The table lists the lattice parameter a and density of 9 crystals of the CsCl type, all calculated with r2SCAN in VASP.

```
crystal,a (Å),density (g/cm³)
CsI,4.617,4.38
CsBr,4.327,4.36
CsAs,4.274,4.42
RbBr,4.129,3.90
SrCd,4.053,4.99
InAs,3.539,7.11
HfPt,3.309,17.12
PdOs,3.077,16.91
LiOs,2.874,13.84
```

Crystals with a higher density mostly have a smaller lattice parameter a. With a density of 4.38 g/cm³, CsI exceeds RbBr (3.90 g/cm³) in this respect, yet the lattice parameter a of CsI, 4.617 Å, is larger than that of RbBr, 4.129 Å.

A further case runs counter to this pattern. Of the two, HfPt has the higher density (17.12 g/cm³, against 13.84 g/cm³ for LiOs), and still its lattice parameter a is larger, with 3.309 Å compared with 2.874 Å. Averaged over the 3 crystals that contain caesium, the lattice parameter a comes to 4.406 Å. For the others the mean is 3.497 Å.